Here you'll find 9 films with (010) faces that contain arsenic. For each, the band gap and ionisation energy were calculated with r2SCAN in the unnamed plane-wave code. These calculations start from structures that were relaxed with PBEsol beforehand.

```
crystal            crystal structure    film  band gap (eV)  ionisation energy (eV)
Ga3InSb2AsP(010)                  Cm   6.3 Å           0.35                   5.038
AlGaIn2As4(010)                   Cm   6.2 Å           0.59                   5.256
Al2GaBSb2As2(010)                 Cm  10.0 Å           0.88                   5.262
Ga3InSbAs3(010)                   Cm  10.4 Å           0.92                   5.041
AlGa4InAs2P4(010)                 Cm  17.8 Å           1.06                   5.410
GaInAsP(010)                      Cm  10.2 Å           1.17                   5.298
AlGa4As4P(010)                    Cm   7.9 Å           1.32                   5.370
Al3InAs4(010)                     Cm   8.2 Å           1.93                   5.646
Al3SbAsP(010)                     Cm   4.1 Å           2.11                   5.799
```

The highest ionisation energy in the table belongs to Al3SbAsP(010), at 5.799 eV, and the lowest ionisation energy belongs to Ga3InSb2AsP(010), at 5.038 eV. On the whole, a higher ionisation energy goes along with a larger band gap in this table. Compare AlGaIn2As4(010) with Ga3InSbAs3(010). Although the ionisation energy of AlGaIn2As4(010) is higher (5.256 eV against 5.041 eV), its band gap is smaller, at 0.59 eV against 0.92 eV. The 6 crystals that contain aluminium have a mean ionisation energy of 5.457 eV, the others one of 5.126 eV.